## Results for crystals of space group Pmmn: minimum direct gaps

Values of minimum direct gaps for 7 crystals of space group Pmmn are given below. They were calculated with VASP at the r2SCAN level. Before these calculations, all structures had been relaxed with PBE. The atomic mass column is taken from the formula. It was not calculated.

| crystal | mean atomic mass (u) | minimum direct gap (eV) |
|---|---|---|
| ZrHfS4 | 66 | 1.2 |
| GePbTeS | 110 | 0.7 |
| CaTi2O5 | 27 | 3.4 |
| HfTiO4 | 48 | 2.6 |
| ZrHfO4 | 56 | 4.7 |
| ZrHfSe4 | 98 | 0.6 |
| ScInN2 | 47 | 2.3 |

Where the minimum direct gap is larger, the mean atomic mass is mostly lower. An exception: ZrHfO4 has a larger minimum direct gap than ScInN2 (4.7 eV against 2.3 eV), yet its mean atomic mass of 56 u is higher than the 47 u of ScInN2. ZrHfO4 and ZrHfSe4 mark the two ends of the minimum direct gap range. The value is 4.7 eV for ZrHfO4 and 0.6 eV for ZrHfSe4. Mean minimum direct gap: 3.6 eV for the 3 crystals that contain oxygen, 1.2 eV for the rest.